**Table of calculated maximum atomic spin moments: crystals of space group I-4m2**

Using SIESTA with optB88-vdW, we calculated the maximum atomic spin moments of 7 crystals of space group I-4m2. The table summarizes the values. The calculations were performed on crystal structures previously relaxed with PBE. No calculation was needed for the mean atomic mass, since it follows from the formula.

```
crystal    mean atomic mass (u)  max. spin moment of an atom (μB)
CaCoPdSb2                    90                              0.95
CaCoAgAs2                    71                              1.16
CaCoPdAs2                    71                              1.17
CaCoPdP2                     53                              1.00
VWO4                         50                              2.01
HfVO4                        49                              1.02
TiVO4                        27                              0.96
```

No consistent pattern links the mean atomic mass to the maximum atomic spin moment here. The series CaCoPdP2 1.00 μB, CaCoPdAs2 1.17 μB, CaCoPdSb2 0.95 μB replaces one element by the next one down its group. The maximum atomic spin moment does not change in a single direction along it.

It should be kept in mind that some of these crystals exist only on paper. Calculations like these cannot show whether they can be made.